Values of volume per atom and density are given for 9 crystals that contain nitrogen. All were obtained from LDA calculations performed with VASP.

| crystal | structure | volume per atom (Å³) | density (g/cm³) |
|---|---|---|---|
| HfWN | Cm | 13.0 | 16.0 |
| Ta5CN4 | R-3m | 10.5 | 15.4 |
| Th3YN4 | Pm-3m | 16.1 | 10.8 |
| Ga2SbN3 | P3m1 | 12.8 | 6.6 |
| Sc3In2N5 | R-3m | 11.5 | 6.3 |
| ZrTiCN | P4/mmm | 10.9 | 6.3 |
| Sc3AlInN5 | R3m | 10.7 | 5.4 |
| AlGaAsN | Pmm2 | 15.7 | 4.9 |
| Al3B3P2N4 | Cm | 11.8 | 2.7 |

Th3YN4 has the largest volume per atom in the table, 16.1 Å³. The smallest value, 10.5 Å³, belongs to Ta5CN4. No clear relation between the density and the volume per atom is apparent in the table. In terms of atomic quantities, density is the quotient of mean atomic mass and volume per atom. When these are expressed in u and Å³, the result multiplied by 1.6605 is the density in g/cm³.